## Computed band gaps for crystals of space group P3m1 that contain sulfur

For this sheet I ran PBE calculations in FLEUR MaX-R8.1 on 14 crystals of space group P3m1 that contain sulfur. The table gives the resulting band gaps. I did not relax the structures again, as this had been done beforehand with PBEsol. I obtained the mean atomic mass from the formula of each crystal, not from the calculations.

\begin{tabular}{lrr}
\hline
crystal & mean atomic mass (u) & band gap (eV) \\
\hline
CdHgSn2S4 & 84.83 & 0.00 \\
GeSnSeS & 75.59 & 0.00 \\
GaAuSO & 78.69 & 0.00 \\
Hg2SeS & 128.05 & 0.00 \\
SnPbSeS & 109.24 & 0.00 \\
Zn3TeS2 & 64.64 & 0.34 \\
Ge3TeSeS & 76.09 & 0.37 \\
BeCd3Se2S2 & 71.04 & 0.97 \\
MgZn6HgS8 & 54.60 & 1.20 \\
Zn2CdSe2S & 72.20 & 1.23 \\
Zn2CdSeS2 & 64.38 & 1.36 \\
Mg4TeSeS2 & 45.99 & 1.48 \\
Zn2SeS & 60.45 & 1.58 \\
Zn2BeSeS2 & 47.14 & 2.14 \\
\hline
\end{tabular}

Split into two groups, the table gives a mean band gap of 0.00 eV for the 3 crystals that contain tin and 0.97 eV for all others. The band gap and the mean atomic mass tend to move in opposite directions: where the band gap is larger, the mean atomic mass is mostly lower. I note an exception in Zn2CdSe2S and Zn3TeS2: Zn2CdSe2S has the larger band gap (1.23 eV, against 0.34 eV for Zn3TeS2), while its mean atomic mass of 72.20 u is higher than the 64.64 u of Zn3TeS2. A further exception is Zn2CdSeS2 against MgZn6HgS8: Zn2CdSeS2 has the larger band gap (1.36 eV versus 1.20 eV), but its mean atomic mass is higher, at 64.38 u compared with 54.60 u.